# Crystals that contain zirconium: minimum optical phonon frequency, density of states near the Fermi level and maximum zone-centre phonon frequency without LO shift

For this part of the report we calculated the minimum optical phonon frequency, density of states near the Fermi level and maximum zone-centre phonon frequency without LO shift of 7 crystals that contain zirconium using LDA in GPAW, and the results are collected in the table.

| crystal | structure | min. optical phonon at Γ (cm⁻¹) | DOS within 0.2 eV of the Fermi level (states/eV per atom) | max. phonon at Γ, no LO shift (cm⁻¹) |
|---|---|---|---|---|
| ZrRuSb | half-Heusler | 165.08 | 1.353 | 189.4 |
| Zr2Ag | I4/mmm | 122.30 | 0.648 | 204.7 |
| Zr2Cu | I4/mmm | 136.54 | 0.572 | 220.0 |
| ZrHfB2 | P4/mmm | 142.21 | 0.553 | 565.2 |
| ZrNbC2 | P4/mmm | 225.53 | 0.306 | 635.6 |
| ZrHfN2 | P-6m2 | 166.44 | 0.257 | 670.4 |
| LiZrSiP | P4/nmm | 128.12 | 0.180 | 520.4 |

Most of the time, the crystals whose density of states near the Fermi level is higher are the ones whose maximum zone-centre phonon frequency without LO shift is lower. ZrNbC2 and LiZrSiP depart from this pattern. The density of states near the Fermi level is higher for ZrNbC2 (0.306 states/eV per atom) than for LiZrSiP (0.180 states/eV per atom), yet the maximum zone-centre phonon frequency without LO shift of ZrNbC2, at 635.6 cm⁻¹, is higher than the 520.4 cm⁻¹ found for LiZrSiP. The density of states near the Fermi level ranges from 0.180 states/eV per atom for LiZrSiP up to 1.353 states/eV per atom for ZrRuSb.